## Calculated Debye temperature, elastic constant C13 and elastic constant C33 of crystals of three elements

For 17 crystals of three elements, the Debye temperature, elastic constant C13 and elastic constant C33 were calculated in UPET at the PET-OMat-S level and are listed below.

```json
[
  {"crystal": "NaHgCl2", "structure": "P4/mmm", "elastic Debye temperature (K)": 116.2, "C13 (GPa)": 25.57, "C33 (GPa)": 37.78},
  {"crystal": "CrPtTe2", "structure": "P-3m1", "elastic Debye temperature (K)": 147.5, "C13 (GPa)": 54.70, "C33 (GPa)": 120.23},
  {"crystal": "Al2InSb3", "structure": "P3m1", "elastic Debye temperature (K)": 231.9, "C13 (GPa)": 24.89, "C33 (GPa)": 86.94},
  {"crystal": "Sc5NiAg4", "structure": "P4/mmm", "elastic Debye temperature (K)": 272.9, "C13 (GPa)": 72.64, "C33 (GPa)": 107.07},
  {"crystal": "Co2AuSn", "structure": "P4/mmm", "elastic Debye temperature (K)": 304.8, "C13 (GPa)": 124.40, "C33 (GPa)": 176.06},
  {"crystal": "CoCuAg", "structure": "P3m1", "elastic Debye temperature (K)": 305.1, "C13 (GPa)": 78.05, "C33 (GPa)": 209.30},
  {"crystal": "Al2SbAs", "structure": "R3m", "elastic Debye temperature (K)": 319.8, "C13 (GPa)": 29.88, "C33 (GPa)": 114.41},
  {"crystal": "VW3N4", "structure": "P3m1", "elastic Debye temperature (K)": 325.2, "C13 (GPa)": 235.11, "C33 (GPa)": 576.09},
  {"crystal": "MnZnGe", "structure": "P4/nmm", "elastic Debye temperature (K)": 358.5, "C13 (GPa)": 60.25, "C33 (GPa)": 223.99},
  {"crystal": "MnRu3Ge4", "structure": "R3", "elastic Debye temperature (K)": 365.8, "C13 (GPa)": 86.43, "C33 (GPa)": 246.68},
  {"crystal": "Mn4Co3Ni", "structure": "P4/mmm", "elastic Debye temperature (K)": 469.6, "C13 (GPa)": 124.53, "C33 (GPa)": 241.84},
  {"crystal": "TaCrN2", "structure": "P4/mmm", "elastic Debye temperature (K)": 473.4, "C13 (GPa)": 129.65, "C33 (GPa)": 583.62},
  {"crystal": "NbAl3Ni2", "structure": "P4/mmm", "elastic Debye temperature (K)": 515.5, "C13 (GPa)": 126.00, "C33 (GPa)": 200.45},
  {"crystal": "Mn2NiO3", "structure": "P-3m1", "elastic Debye temperature (K)": 552.0, "C13 (GPa)": 98.44, "C33 (GPa)": 261.92},
  {"crystal": "Ti3CrC2", "structure": "P6_3/mmc", "elastic Debye temperature (K)": 632.7, "C13 (GPa)": 141.47, "C33 (GPa)": 372.09},
  {"crystal": "ZrV2N3", "structure": "P-3m1", "elastic Debye temperature (K)": 645.4, "C13 (GPa)": 192.74, "C33 (GPa)": 399.42},
  {"crystal": "Ti2CrB2", "structure": "P4/mbm", "elastic Debye temperature (K)": 835.4, "C13 (GPa)": 114.98, "C33 (GPa)": 391.55}
]
```

- Elastic constant C33 and Debye temperature tend to rise together here, with some exceptions.
- Compare VW3N4 with NbAl3Ni2. The elastic constant C33 of VW3N4 is higher (576.09 GPa against 200.45 GPa), yet its Debye temperature (325.2 K) is lower than that of NbAl3Ni2 (515.5 K).
- The highest Debye temperature in the table belongs to Ti2CrB2 (835.4 K), the lowest to NaHgCl2 (116.2 K).